## Calculated maximum zone-centre phonon frequency without LO shift and effective electron mass of crystals of four elements

Calculated values of maximum zone-centre phonon frequency without LO shift and effective electron mass are reported here for 9 crystals of four elements. All calculations used PBEsol as implemented in the unnamed code.

| crystal | structure | max. phonon at Γ, no LO shift (cm⁻¹) | electron mass (mₑ) |
|---|---|---|---|
| ZrSi4GeN8 | Pm | 1057 | 0.72 |
| CaTi2PbO6 | P4mm | 834 | 0.71 |
| KCaLuH6 | P-6m2 | 1413 | 0.67 |
| GaIn2Cu3O6 | C2/m | 673 | 0.48 |
| Mg2Pb2TeSe3 | R3m | 285 | 0.47 |
| ZnBe3SeS3 | R3m | 615 | 0.38 |
| ZnSi2GeO7 | C2 | 1044 | 0.38 |
| MgSnPbBr6 | P312 | 201 | 0.34 |
| Cd5TeSe2S2 | I-4m2 | 263 | 0.06 |

Crystals with a larger effective electron mass tend to have a higher maximum zone-centre phonon frequency without LO shift as well. Compared with ZnSi2GeO7, GaIn2Cu3O6 has a larger effective electron mass (0.48 mₑ against 0.38 mₑ) but a lower maximum zone-centre phonon frequency without LO shift (673 cm⁻¹ against 1044 cm⁻¹), contrary to the tendency. The mean effective electron mass is 0.30 mₑ among the 3 crystals that contain selenium and 0.55 mₑ among the rest.

The results do not address whether each crystal can be made. Not all of them have been made, and some exist only on paper.